### The outward shift of the neighbours, defect formation energy and maximum shift of a host atom of point defects in crystals that contain cobalt

This table collects the outward shift of the neighbours, defect formation energy and maximum shift of a host atom of 9 point defects in crystals that contain cobalt. Each value was calculated in VASP with PBEsol.

| crystal | crystal structure | defect | mean outward shift of neighbours (Å) | defect formation energy (eV) | max. shift of a host atom (Å) |
|---|---|---|---|---|---|
| FeCo | CsCl type | Fe vacancy, cell of 31 atoms | -0.022 | 1.7 | 0.0 |
| TiAlCo2 | P4/mmm | Co-on-Ti antisite, cell of 32 atoms | -0.018 | 1.4 | 0.1 |
| CoNiSi4 | Pmmn | Ni vacancy, cell of 23 atoms | -0.102 | 2.6 | 0.1 |
| AlCoCu | P3m1 | Co vacancy, cell of 26 atoms | 0.024 | 1.3 | 0.1 |
| Ti4Co7Ge6 | Im-3m | Ge-on-Co antisite (4-fold site), cell of 34 atoms | 0.154 | 1.6 | 0.2 |
| ScCoTe | P-43m | Co-on-Sc antisite (4-fold site), cell of 24 atoms | -0.068 | 2.7 | 0.2 |
| HfCo2Si2 | I4/mmm | Si vacancy, cell of 24 atoms | -0.174 | 3.6 | 0.3 |
| Ti3NbCo8 | P-4m2 | Ti vacancy (next to 12 Co and 4 Ti), cell of 23 atoms | -0.036 | 3.2 | 0.3 |
| NbCo2 | cubic Laves | Nb vacancy, cell of 23 atoms | -0.053 | 1.9 | 0.3 |

Crystals with a higher defect formation energy tend to have a smaller outward shift of the neighbours. The Ti vacancy in Ti3NbCo8 and the Ni vacancy in CoNiSi4 run against this tendency. The Ti vacancy in Ti3NbCo8 has the higher defect formation energy of the two (3.2 eV and 2.6 eV), while its outward shift of the neighbours is larger (-0.036 Å and -0.102 Å).